## Crystals that contain titanium compared by elastic constant C44, elastic constant C33 and Poisson's ratio

This entry covers 10 crystals that contain titanium. Their elastic constant C44, elastic constant C33 and Poisson's ratio come from PET-OMAD-S calculations run in UPET.

| crystal | structure | C44 (GPa) | C33 (GPa) | Poisson's ratio |
|---|---|---|---|---|
| Ti2Nb3Si3 | P6_3/mcm | 38.3 | 280.8 | 0.3375 |
| Ti5AlSb2 | I4/mcm | 44.6 | 194.9 | 0.2759 |
| Ti2O3 | R-3c | 55.1 | 296.3 | 0.3900 |
| ZrTi3Ge2 | I4mm | 67.2 | 248.4 | 0.3024 |
| Ti2NbN2 | R3m | 76.7 | 351.0 | 0.3183 |
| TiTaNbC3 | I4mm | 125.1 | 575.1 | 0.2546 |
| Ti2MoCN2 | P3m1 | 166.9 | 409.8 | 0.2765 |
| ZrHfTi2Nb2N6 | P3m1 | 191.9 | 390.2 | 0.2816 |
| HfTi2Mo3N6 | P3m1 | 197.1 | 622.7 | 0.2576 |
| TiMoN2 | P-3m1 | 209.8 | 644.1 | 0.2441 |

The Poisson's ratio ranges from 0.2441 for TiMoN2 up to 0.3900 for Ti2O3. As a rule, the elastic constant C44 goes down as the Poisson's ratio goes up, though not in every case.

Ti2NbN2 does not fit this tendency. Its Poisson's ratio is higher than that of Ti5AlSb2 (0.3183 against 0.2759), yet its elastic constant C44 is higher (76.7 GPa against 44.6 GPa). TiTaNbC3 and HfTi2Mo3N6 have nearly the same Poisson's ratio (0.2546 and 0.2576) but clearly different elastic constants C44 (125.1 GPa and 197.1 GPa). On average, the Poisson's ratio comes to 0.2594 for the 3 crystals that contain molybdenum and to 0.3086 for the remaining ones.